Longitudinal speed of sound and refractive index for a set of crystals of space group P3m1

For 14 crystals of space group P3m1, the table gives the longitudinal speed of sound and refractive index as calculated with PBEsol. The calculations were run in Quantum ESPRESSO 7.5.

| crystal | longitudinal speed of sound (km/s) | long-wavelength refractive index |
|---|---|---|
| Be5CdSe6 | 5.159 | 2.549 |
| AlInP2 | 5.805 | 3.067 |
| YScN2 | 6.854 | 2.679 |
| MgBeCdS3 | 5.272 | 2.283 |
| HfSiC2 | 5.888 | 3.452 |
| AlGa2N3 | 8.074 | 2.330 |
| ScAlInN3 | 8.058 | 2.862 |
| GaAlP2 | 6.799 | 3.079 |
| Al2InAsP2 | 5.836 | 3.100 |
| CsKSnF6 | 2.822 | 1.491 |
| Al3As2P | 6.347 | 3.024 |
| YGaN2 | 5.813 | 2.642 |
| ScAlAs2 | 4.687 | 3.148 |
| ScAl2InN4 | 7.613 | 2.436 |

The lowest longitudinal speed of sound belongs to CsKSnF6, at 2.822 km/s. The highest belongs to AlGa2N3, at 8.074 km/s. I don't see a clear connection between the longitudinal speed of sound and the refractive index in these results. For the 5 crystals that contain nitrogen, the average longitudinal speed of sound is 7.282 km/s. For all the others it is 5.402 km/s.